**Formation energy and minimum direct gap of crystals that contain lithium**

This table gives formation energy and minimum direct gap for 7 crystals that contain lithium. They were computed in GPAW at the r2SCAN level.

| crystal | structure | formation energy (eV/atom) | minimum direct gap (eV) |
|---|---|---|---|
| LiBr | wurtzite | -1.836 | 5.6 |
| LiHS | Pcca | -0.880 | 3.9 |
| NaLi2Sb | Heusler | -0.694 | 2.4 |
| LiAl2AgTe4 | I-4 | -0.649 | 2.4 |
| Li7TaAs4 | C2/c | -0.815 | 2.1 |
| LiBC | P6_3/mmc | -0.468 | 1.6 |
| LiAgSe | half-Heusler | -0.631 | 0.3 |

Where the minimum direct gap is larger, the formation energy is mostly lower. Compare LiAl2AgTe4 and Li7TaAs4: the minimum direct gap is 2.4 eV for LiAl2AgTe4 and 2.1 eV for Li7TaAs4, while the formation energy is -0.649 eV/atom and -0.815 eV/atom. So the crystal with the larger minimum direct gap here has the higher formation energy.